For 13 crystals that contain titanium I computed the minimum direct gap and density with LDA in GPAW 26.7.0. The table gives the results. The mean atomic mass requires no calculation beyond the formula itself.

| crystal | structure | mean atomic mass (u) | minimum direct gap (eV) | density (g/cm³) |
|---|---|---|---|---|
| Sr2CaTi3O9 | Cmmm | 33.53 | 2.2 | 4.90 |
| Ba2TiSnO6 | Pmm2 | 53.72 | 2.6 | 6.86 |
| ZrTiI2N2 | Pmm2 | 70.15 | 0.2 | 5.48 |
| MgTiBi2O6 | R-3 | 58.61 | 2.5 | 8.21 |
| TiPdSn | half-Heusler | 91.00 | 1.3 | 8.11 |
| TiZnN2 | P3m1 | 35.32 | 1.4 | 5.80 |
| PbTiO3 | R3m | 60.61 | 2.1 | 8.42 |
| NaTi2BiO6 | P4mm | 42.37 | 2.4 | 6.00 |
| LaTiAlSnO6 | F-43m | 42.85 | 2.1 | 6.45 |
| Zr3TiO8 | I-42m | 37.46 | 3.5 | 5.91 |
| TiHg2Se4 | I-4 | 109.28 | 1.1 | 7.16 |
| TiNiGe | half-Heusler | 59.73 | 1.4 | 7.01 |
| BaSrTi2O6 | Fm-3m | 41.67 | 1.8 | 5.81 |

Of all entries, PbTiO3 shows the highest density, at 8.42 g/cm³, while the lowest density belongs to Sr2CaTi3O9, at 4.90 g/cm³. Most crystals with a higher mean atomic mass also have a higher density. Compared with LaTiAlSnO6, ZrTiI2N2 has a higher mean atomic mass (70.15 u against 42.85 u) and still a density that is lower (5.48 g/cm³ against 6.45 g/cm³). I find ZrTiI2N2 less dense than LaTiAlSnO6, although its atoms are heavier. The explanation is the volume per atom, which is 21.253 Å³ for ZrTiI2N2 and 11.023 Å³ for LaTiAlSnO6.